Here you find 9 films with (001) faces with their density of states near the Fermi level, mean nearest-neighbour distance, band gap and surface energy, all calculated with r2SCAN+rVV10 using the unnamed plane-wave code.

```
crystal        crystal structure    film  DOS within 0.2 eV of the Fermi level (states/eV per atom)  mean nearest-neighbour distance (Å)  band gap (eV)  surface energy (J/m²)
ZrAg(001)                 P4/nmm   6.5 Å                                                      1.970                               2.8723          0.000                  2.804
NiPdSiGe(001)             P2_1/m   6.0 Å                                                      0.460                               2.3392          0.000                  1.627
Ga4Ni3(001)                 C2/m   4.6 Å                                                      0.545                               2.3725          0.000                  1.489
Hf2TiC3(001)              I4/mmm  13.5 Å                                                      0.132                               2.1888          0.000                  1.996
Sr2FeO3(001)                Immm  12.4 Å                                                      0.199                               2.1576          0.000                  0.873
Hf2Cd(001)                I4/mmm   6.9 Å                                                      1.856                               3.0663          0.000                  3.006
Cu(001)                      fcc   8.9 Å                                                      0.309                               2.4874          0.000                  2.047
ZrRuP(001)                  Pnma   3.6 Å                                                      0.574                               2.4066          0.000                  2.426
ThSb(001)              rock salt  12.6 Å                                                      0.733                               3.1471          0.000                  0.824
```

As a rule, where the mean nearest-neighbour distance is larger, the density of states near the Fermi level is higher too. Compare Cu(001) with Ga4Ni3(001): with mean nearest-neighbour distance values of 2.4874 Å and 2.3725 Å, the mean nearest-neighbour distance of Cu(001) is larger. Its density of states near the Fermi level, however, is lower, at 0.309 states/eV per atom against 0.545 states/eV per atom.